## Elastic constant C13, transverse speed of sound, bulk modulus and elastic constant C33 of crystals that contain titanium

We report here the elastic constant C13, transverse speed of sound, bulk modulus and elastic constant C33 of 14 crystals that contain titanium, as calculated at the SevenNet-l3i5 level in SevenNet.

```
crystal,structure,C13 (GPa),transverse speed of sound (km/s),bulk modulus (GPa),C33 (GPa)
TiNb2N3,P-3m1,241,3.5,274,406.09
Ti4CrN5,I4/m,161,4.5,254,448.00
Ti3Ta3Al2C4,P3m1,119,3.2,184,281.77
Ti2SiN,R3m,129,4.3,181,295.47
TiSiC2,P6_3mc,128,4.0,165,239.70
TiAl6Co6,P6/mmm,90,3.5,165,330.76
TiH2,I4/mmm,150,2.7,160,153.01
Ti3Co3SiGe2,P-6,133,2.9,156,231.35
Ti3Co3Si2Ge,P-62m,122,3.3,156,247.73
Ba2TiWO6,P4/mmm,102,3.1,156,262.38
HfTiGaCuO6,R3,84,2.3,148,197.09
Ba3Ti2TaO9,P4/mmm,83,3.5,138,183.13
TiNiSi4,R-3m,90,2.9,114,225.82
MgTiInC,P-6m2,30,2.4,70,105.17
```

Broadly speaking, the elastic constant C13 follows the bulk modulus: where one is higher, the other is usually higher. Ti3Ta3Al2C4 and TiH2 depart from this pattern: with 184 GPa against 160 GPa, Ti3Ta3Al2C4 has the higher bulk modulus, yet its elastic constant C13 of 119 GPa is lower than the 150 GPa found for TiH2. Of the crystals in the table, 3 contain nitrogen. Their mean elastic constant C13 is 177 GPa, whereas the remaining crystals average 103 GPa. At 241 GPa, the elastic constant C13 of TiNb2N3 is the highest in the set. The lowest value, 30 GPa, belongs to MgTiInC.